## Computed lattice parameter a and formation energy for a set of crystals of space group R3

For 18 crystals of space group R3, the lattice parameter a and formation energy were calculated with vdW-DF-cx using SIESTA, and the results are gathered in the following table.

| crystal | a (Å) | formation energy (eV/atom) |
|---|---|---|
| LaYScAlO6 | 5.620 | −3.6256 |
| TiAl3O6 | 4.907 | −3.0830 |
| Sc2GaInO6 | 5.331 | −2.8818 |
| Li2ZrWO6 | 5.210 | −2.7580 |
| Al2GaInO6 | 5.087 | −2.4744 |
| ScGa2InO6 | 5.242 | −2.3560 |
| Li2TaSbO6 | 5.195 | −2.2457 |
| TiGa3O6 | 5.111 | −2.2028 |
| Sc2I3Br3 | 6.834 | −2.0933 |
| TiIn3O6 | 5.526 | −2.0163 |
| GaIn3O6 | 5.443 | −1.7352 |
| Sc2GaInSe6 | 6.776 | −1.1126 |
| GaIn3S6 | 6.544 | −0.6825 |
| Co4Si3Ge | 6.295 | −0.5411 |
| GaAsP2S6 | 6.326 | −0.3775 |
| Ag3SCl | 6.634 | −0.2438 |
| Ag3SBr | 6.774 | −0.2349 |
| GaAsP2Se6 | 6.648 | −0.0947 |

Of all the crystals listed, Sc2I3Br3 shows the largest lattice parameter a (6.834 Å), while the smallest lattice parameter a belongs to TiAl3O6 (4.907 Å). As a rough tendency, rather than a strict rule, the formation energy is higher for those crystals whose lattice parameter a is larger.

An exception can be seen in LaYScAlO6 compared with TiGa3O6, since LaYScAlO6 has a larger lattice parameter a (5.620 Å as opposed to 5.111 Å) but a lower formation energy (−3.6256 eV/atom as opposed to −2.2028 eV/atom). Likewise, Sc2I3Br3 has a larger lattice parameter a than GaAsP2S6, with 6.834 Å as opposed to 6.326 Å, but its formation energy is lower: −2.0933 eV/atom for Sc2I3Br3 and −0.3775 eV/atom for GaAsP2S6.